This table covers 9 crystals of space group Cmcm. Their band gaps were calculated in VASP at the LAK level. All crystal structures used here come from an earlier relaxation with PBEsol. No calculation is needed for the mean atomic mass, which the formula fixes.

```
crystal   band gap (eV)  mean atomic mass (u)
CsCu2I3            2.86                 106.8
WB                 0.00                  97.3
MgCrO4             2.28                  23.4
CsCu2Br3           2.40                  83.3
SrPb               0.00                 147.4
GdPd               0.00                 131.8
NaIBr2O2           2.56                  56.9
CsCu2Cl3           2.48                  61.1
TiAl2              0.00                  33.9
```

For these crystals, knowing the mean atomic mass says little about the band gap. Averaged over the 3 entries that contain caesium, the band gap is 2.58 eV. For the rest it is 0.81 eV.